For 7 crystals that contain nickel, the Fermi velocity and mean nearest-neighbour distance were calculated with revPBE using VASP 6.6.1, and the results are given in the following table.

<table>
<tr><th>crystal</th><th>mean Fermi velocity (×10⁵ m/s)</th><th>mean nearest-neighbour distance (Å)</th></tr>
<tr><td>NiMoSi (half-Heusler)</td><td>1.95</td><td>2.4358</td></tr>
<tr><td>Ni2BrN (P3m1)</td><td>2.10</td><td>1.9994</td></tr>
<tr><td>Ni3Pt (Fm-3m)</td><td>2.32</td><td>2.5356</td></tr>
<tr><td>Ni3Pd (Fm-3m)</td><td>2.41</td><td>2.5311</td></tr>
<tr><td>FeNi (CsCl type)</td><td>2.48</td><td>2.4884</td></tr>
<tr><td>Ni3Sn (Fm-3m)</td><td>4.47</td><td>2.5882</td></tr>
<tr><td>Ni3Sb (Fm-3m)</td><td>4.93</td><td>2.5851</td></tr>
</table>

The highest Fermi velocity in the table was that of Ni3Sb (4.93 ×10⁵ m/s), and the lowest was that of NiMoSi (1.95 ×10⁵ m/s). Crystals with a higher Fermi velocity tended to have a larger mean nearest-neighbour distance as well. Compared with Ni3Pt, FeNi had a higher Fermi velocity, 2.48 ×10⁵ m/s against 2.32 ×10⁵ m/s, and yet a smaller mean nearest-neighbour distance, 2.4884 Å against 2.5356 Å, contrary to the tendency.